The table below lists band gap and mean nearest-neighbour distance for 11 crystals that contain oxygen. All values were calculated with PBE in VASP.

| crystal | structure | band gap (eV) | mean nearest-neighbour distance (Å) |
|---|---|---|---|
| PbCO3 | R3m | 3.3 | 1.5528 |
| Ca2TiSnO6 | I4/m | 2.9 | 2.0733 |
| La2ZnSnO6 | R-3 | 2.9 | 2.1436 |
| Mg5SnO6 | C2/m | 1.0 | 2.1335 |
| MgZnCdO3 | Cmc2_1 | 0.9 | 2.0307 |
| Sb3O7F | Cmmm | 0.0 | 1.9840 |
| NbSn2SbO6 | P4/mmm | 0.0 | 2.2152 |
| MgCr4FeO8 | Imm2 | 0.0 | 1.9861 |
| NbVO4 | I-4m2 | 0.0 | 1.9874 |
| CaCu3Pt4O12 | Im-3 | 0.0 | 1.9942 |
| SnCO4 | P4/nbm | 0.0 | 1.5587 |

In this table, the mean nearest-neighbour distance and the band gap show no clear relation. A similar mean nearest-neighbour distance does not mean a similar band gap: PbCO3 and SnCO4 have 1.5528 Å and 1.5587 Å, but 3.3 eV and 0.0 eV. NbSn2SbO6 shows the largest mean nearest-neighbour distance in the table, at 2.2152 Å, while PbCO3 shows the smallest, at 1.5528 Å.